Using VASP with PBE, the density and volume per atom were calculated for each of 14 crystals of three elements, and the table records the results.

```
crystal   structure  density (g/cm³)  volume per atom (Å³)
RbZr2Si3     P6/mmm              2.6                 37.03
GeSnTe3        P3m1              6.1                 31.02
Ca3TlRh      P6_3/m              4.8                 29.68
LaNiI        P4/mmm              6.3                 28.32
CsZn4Mo      P4/mmm              4.9                 27.51
Hf2SnTe2     P4/mbm             10.0                 24.35
GaAsSe3        P3m1              5.2                 24.21
K2MnRu2        Ibam              4.7                 23.79
Tb4WO        P6/mmm             10.3                 22.54
Ti3PtGe      P6/mmm              6.3                 21.74
AlB2As3      P4/mmm              3.9                 19.36
GeSnP6        Pm-3m              4.4                 17.80
Hf3NbO       P4/mmm             12.4                 17.25
ZnBe2O3          Cc              4.3                  8.51
```

Sorting the crystals by density left their volume per atom values in no recognisable order. We used the relation that density equals the mean atomic mass over the volume per atom. For masses in u and volumes in Å³, the result was multiplied by 1.6605 to obtain g/cm³.